Crystals that contain gallium and their mean nearest-neighbour distance and density

The table below lists mean nearest-neighbour distance and density for 8 crystals that contain gallium. All values were calculated with SevenNet-l3i5 in SevenNet.

```
crystal,structure,mean nearest-neighbour distance (Å),density (g/cm³)
AlGa3P4,Amm2,2.377,3.6
LiGaSe2,P-4m2,2.476,4.1
CaGaGeH,P3m1,2.103,4.2
Ga4In2As5P,Pm,2.479,5.0
MnGa4,Im-3m,2.427,6.3
MnGaNi2,I4/mmm,2.536,8.3
GaNi3,Cu3Au type,2.529,8.9
GaW3,Pm-3n,2.587,16.3
```

GaW3 has the largest mean nearest-neighbour distance in the table, at 2.587 Å. CaGaGeH has the smallest, at 2.103 Å. Crystals with a larger mean nearest-neighbour distance mostly have a higher density as well. It is a tendency, not a strict rule. Against this, AlGa3P4 has a larger mean nearest-neighbour distance than CaGaGeH (2.377 Å against 2.103 Å). Its density, 3.6 g/cm³, is lower than that of CaGaGeH, 4.2 g/cm³.